**Formation energy, minimum optical phonon frequency and shear modulus for a set of crystals of space group Fmmm**

Listed here are the formation energy, minimum optical phonon frequency and shear modulus of 6 crystals of space group Fmmm. All values were obtained from PBE calculations run in the unnamed plane-wave code.

```
crystal   formation energy (eV/atom)  min. optical phonon at Γ (cm⁻¹)  shear modulus (GPa)
ZrTa2                         0.1079                             58.5                   41
Mn7FeNi8                     -0.0212                             50.0                   46
Ta2Mo3                       -0.0577                             80.1                   93
Nb2W3                        -0.0516                             66.3                  102
W5Mo2                        -0.0063                             55.2                  139
W2MoSi6                      -0.3923                            135.9                  187
```

Formation energy and minimum optical phonon frequency run roughly against each other: the crystals with a higher formation energy mostly have a lower minimum optical phonon frequency. An exception is found for ZrTa2 and Mn7FeNi8: ZrTa2 has the higher formation energy of the two (0.1079 eV/atom against -0.0212 eV/atom), yet its minimum optical phonon frequency is higher (58.5 cm⁻¹ against 50.0 cm⁻¹). Averaged over the 3 crystals that contain molybdenum, the formation energy comes to -0.1521 eV/atom, while the other crystals give a mean of 0.0117 eV/atom.